Below are the elastic constant C44, longitudinal speed of sound and band gap of 8 crystals that contain aluminium. All values come from calculations with PBE in VASP.

| crystal | structure | C44 (GPa) | longitudinal speed of sound (km/s) | band gap (eV) |
|---|---|---|---|---|
| AlIn2N3 | I-4m2 | 94 | 6.297 | 0.4 |
| Sc2AlBiO6 | R-3 | 50 | 6.483 | 2.9 |
| Al5Ni3Cu2 | P4/mmm | 111 | 6.343 | 0.0 |
| AlSbO3 | cubic perovskite | 126 | 7.434 | 1.2 |
| Al2RhIr | P4/mmm | 118 | 5.663 | 0.0 |
| Al2GaAs2N | P3m1 | 36 | 5.414 | 0.0 |
| TiAlCu2 | P4/mmm | 83 | 5.651 | 0.0 |
| Sc2AlN3 | I4/mmm | 178 | 9.957 | 0.3 |

On the whole, the longitudinal speed of sound and the band gap rise together: where the longitudinal speed of sound is higher, the band gap is mostly larger too. Compare Sc2AlN3 with Sc2AlBiO6: the longitudinal speed of sound is higher for Sc2AlN3 (9.957 km/s) than for Sc2AlBiO6 (6.483 km/s), while the band gap of Sc2AlN3 (0.3 eV) is smaller than that of Sc2AlBiO6 (2.9 eV). This is an exception to the tendency.